Entries: 6 crystals of three elements. Columns: band gaps, as calculated with PBE0@PBE in GPAW 26.7.0. The crystal structures had been relaxed with PBEsol before these calculations. Unlike the other columns, the mean atomic mass needs no calculation: the formula fixes it.

```
crystal,structure,band gap (eV),mean atomic mass (u)
SiGe3O8,C2/m,4.92,31
BaSO4,F-43m,7.02,39
BaZrO3,Imma,5.76,55
Al3Sb2P,I-4m2,2.08,59
LaTaO4,P-4m2,4.61,64
Ge2TeS,Cm,1.23,76
```

Where the band gap is larger, the mean atomic mass is lower in most cases. Not every pair follows this. For BaSO4 the band gap is 7.02 eV, for SiGe3O8 it is 4.92 eV, yet the mean atomic mass of BaSO4, at 39 u, is higher than the 31 u of SiGe3O8.